We use VASP to calculate, with PBE, the volume per atom and maximum atomic spin moment of 8 crystals that contain nickel. The table collects the results. The formula gives the mean atomic mass directly, independent of the calculations.

\begin{tabular}{lrrr}
\hline
crystal & volume per atom (Å³) & max. spin moment of an atom (μB) & mean atomic mass (u) \\
\hline
MnNiIrSn7 (Fmm2) & 21.07 & 2.02 & 113.7 \\
Fe2Ni3Ag3 (P4mm) & 13.90 & 3.02 & 76.4 \\
Ni2Cu19Pd6Rh (P4mm) & 12.78 & 0.58 & 73.8 \\
Mn2NiRhAs2 (Pm) & 14.11 & 3.43 & 70.2 \\
Zr2Ni4Si4Ge (Ibam) & 14.00 & 0.00 & 54.7 \\
Fe3CoNi2P3 (Amm2) & 10.96 & 1.69 & 48.5 \\
V3Ni5C2 (P4/mbm) & 10.27 & 0.73 & 47.0 \\
MnCoNi2B2 (Fmm2) & 8.91 & 2.19 & 42.1 \\
\hline
\end{tabular}

The maximum atomic spin moment is largest for Mn2NiRhAs2 and smallest for Zr2Ni4Si4Ge: 3.43 μB against 0.00 μB. Across the table, the volume per atom and the maximum atomic spin moment vary without a clear pattern between them. If we take the 3 crystals that contain manganese, their maximum atomic spin moment averages 2.55 μB. The rest average 1.20 μB. Compare Fe2Ni3Ag3 and Zr2Ni4Si4Ge. Their volume per atom nearly matches (13.90 Å³, 14.00 Å³), while the maximum atomic spin moment clearly differs (3.02 μB, 0.00 μB).